### Formation energy and Fermi velocity of crystals that contain calcium

For 6 crystals that contain calcium we calculated the formation energy and Fermi velocity with PBE, using CP2K, and collected the results in the table below.

| crystal | formation energy (eV/atom) | mean Fermi velocity (×10⁵ m/s) |
|---|---|---|
| CaSn (Cmcm) | -0.62 | 4.269 |
| Ca2CdPd (Amm2) | -0.45 | 4.966 |
| CaSi2 (CdI2 type) | -0.34 | 6.442 |
| NaCaO2 (P4/mmm) | -1.79 | 0.975 |
| Ca2AuGe (Amm2) | -0.66 | 3.892 |
| Ca2GaAg (Amm2) | -0.37 | 4.231 |

Across the table, a higher Fermi velocity tends to go with a higher formation energy. Compare CaSn with Ca2GaAg. Although CaSn has the higher Fermi velocity (4.269 ×10⁵ m/s, against 4.231 ×10⁵ m/s), its formation energy of -0.62 eV/atom is lower than the -0.37 eV/atom of Ca2GaAg.